Substitution energy, change in volume per atom and distance to the site's neighbours of point defects in crystals that contain indium

The following table contains calculated substitution energy, change in volume per atom and distance to the site's neighbours for 13 point defects in crystals that contain indium. All calculations used PET-OMAD-S+D3(BJ) and were run in UPET 0.3.1.

| crystal | crystal structure | defect | substitution energy (eV) | change in volume (%) | mean distance to neighbours (Å) |
|---|---|---|---|---|---|
| InAgS2 | I-42d | Zn-doped, cell of 32 atoms | 0.16 | -1.90 | 2.30 |
| GaIn3AsP3 | Cm | Zn-doped, cell of 32 atoms | 0.35 | -1.60 | 2.36 |
| Ga3InCu4O8 | P2/m | Si-doped, cell of 32 atoms | -0.94 | -1.48 | 1.84 |
| In5As4P | R3m | Ga-doped, cell of 30 atoms | -0.23 | -1.41 | 2.45 |
| InAs | zinc blende | Ga-doped, cell of 32 atoms | -0.20 | -1.36 | 2.46 |
| Y3Sc2InN6 | P3m1 | Hf-doped, cell of 36 atoms | -0.70 | -1.20 | 2.22 |
| Ga2In2TeSe3 | Cm | P-doped, +1% biaxial strain in the (100) plane, cell of 32 atoms | 1.07 | -0.92 | 2.44 |
| AlInAsP | P3m1 | Ga-doped, cell of 36 atoms | 0.24 | -0.03 | 2.43 |
| GaInP2 | R3m | S-doped, cell of 28 atoms | -0.51 | -0.01 | 2.20 |
| AlGaIn2As4 | R3m | Hg-doped, cell of 32 atoms | 1.12 | 1.07 | 2.58 |
| Cs2InAgCl6 | Fm-3m | Hg-doped, cell of 40 atoms | 0.53 | 1.11 | 2.62 |
| Al5In2Sb6As | Cm | Pb-doped, cell of 28 atoms | 0.87 | 1.91 | 2.87 |
| Al3Ga2InAs3P3 | Cm | Sn-doped, cell of 36 atoms | 1.88 | 2.05 | 2.58 |

The values of substitution energy span the interval between -0.94 eV, for Si-doped Ga3InCu4O8, and 1.88 eV, for Sn-doped Al3Ga2InAs3P3. There is a broad tendency for the distance to the site's neighbours to increase with the substitution energy: entries with a higher substitution energy mostly show a larger distance to the site's neighbours. The trend does not hold for Zn-doped GaIn3AsP3 and Ga-doped In5As4P. The substitution energy is higher for Zn-doped GaIn3AsP3 (0.35 eV) than for Ga-doped In5As4P (-0.23 eV), but the distance to the site's neighbours of Zn-doped GaIn3AsP3, 2.36 Å, is smaller than the 2.45 Å of Ga-doped In5As4P. The 4 crystals that contain aluminium have a mean substitution energy of 1.03 eV, compared with -0.05 eV for the remainder. The defect energies correspond to neutral defects, referenced to the pure elements for any atoms added or removed.